# Crystals of space group I-42m that contain selenium: elastic constant C11, Poisson's ratio and lattice parameter c

Calculations with PET-OMat-S in UPET were carried out for 18 crystals of space group I-42m that contain selenium. The table lists the resulting elastic constant C11, Poisson's ratio and lattice parameter c.

```
crystal	C11 (GPa)	Poisson's ratio	c (Å)
MgCu2SiSe4	84	0.32	11.016
Zn2AlCuSe4	84	0.29	11.296
TiCoCu2Se4	80	0.42	11.129
HfCoCu2Se4	79	0.40	11.209
NbCu3Se4	78	0.39	11.215
CaCu2GeSe4	77	0.37	10.295
Mg2AlCuSe4	72	0.32	11.569
GaCu2AgSe4	72	0.40	10.994
ScZn2CuSe4	70	0.36	11.743
Mg2GaCuSe4	69	0.32	11.602
Mn2GaAgSe4	64	0.36	11.428
Mg2GaAgSe4	60	0.35	11.502
GaAgHg2Se4	58	0.34	11.928
MgGa2Se4	56	0.27	11.871
Ga2FeSe4	55	0.27	11.381
Ga2NiSe4	46	0.30	11.509
Ca2GaAgSe4	45	0.42	12.192
Rb3SbSe4	16	0.42	13.823
```

The 10 crystals that contain copper had a mean elastic constant C11 of 76 GPa, the others one of 50 GPa. In most cases, the crystals with the higher elastic constant C11 showed the smaller lattice parameter c. Against the tendency, ScZn2CuSe4 shows a higher elastic constant C11 than Ga2FeSe4 (70 GPa vs. 55 GPa), while its lattice parameter c is larger (11.743 Å vs. 11.381 Å).